Results for films that contain carbon: density of states near the Fermi level and work function

The following table gives the density of states near the Fermi level and work function for 7 films that contain carbon. The values are results of WC calculations run in SIESTA 5.4.2. Prior to these calculations, the structures had been relaxed with r2SCAN.

| crystal | crystal structure | film | DOS within 0.2 eV of the Fermi level (states/eV per atom) | work function (eV) |
|---|---|---|---|---|
| Y2C(10-11) | R-3m | 15.2 Å | 0.971 | 1.73 |
| HfTaNbC3(010) | Imm2 | 11.2 Å | 0.413 | 3.37 |
| TaNbC2(11-20) | R-3m | 4.7 Å | 0.566 | 3.94 |
| TiMoC2(11-20) | R-3m | 6.1 Å | 0.523 | 3.97 |
| Nb2Cr2CN(110) | P4mm | 8.6 Å | 0.623 | 4.00 |
| Ta3CN2(010) | Amm2 | 13.5 Å | 0.386 | 4.37 |
| LiC6(10-10) | P6/mmm | 7.5 Å | 0.303 | 5.51 |

Of all crystals listed, Y2C(10-11) shows the highest density of states near the Fermi level (0.971 states/eV per atom). At the other end of the range stands LiC6(10-10), with 0.303 states/eV per atom. In general, the density of states near the Fermi level is lower where the work function is larger. The trend does not hold for all pairs. The work function of Nb2Cr2CN(110) is larger than that of HfTaNbC3(010) (4.00 eV against 3.37 eV), but its density of states near the Fermi level is higher (0.623 states/eV per atom against 0.413 states/eV per atom).